### Crystals that contain bromine and their maximum zone-centre phonon frequency without LO shift, transverse speed of sound and density

Listed here are 6 crystals that contain bromine with their maximum zone-centre phonon frequency without LO shift, transverse speed of sound and density. The values come from calculations with LDA, run in VASP.

```
crystal             max. phonon at Γ, no LO shift (cm⁻¹)  transverse speed of sound (km/s)  density (g/cm³)
CsPbBr2Cl (P4/mmm)                                153.41                               1.4             4.79
CuSbBr4 (P2/m)                                    194.87                               1.4             5.33
Cs2Sn2Br3Cl3 (Cm)                                 211.91                               1.6             4.13
MgSn2Br6 (P-31m)                                  220.10                               1.6             4.65
CsBa2PBr2 (P-6m2)                                 240.09                               1.7             4.52
Li5Br2Cl3 (R-3m)                                  400.51                               2.9             2.99
```

The maximum zone-centre phonon frequency without LO shift and the transverse speed of sound mostly rise together in this table.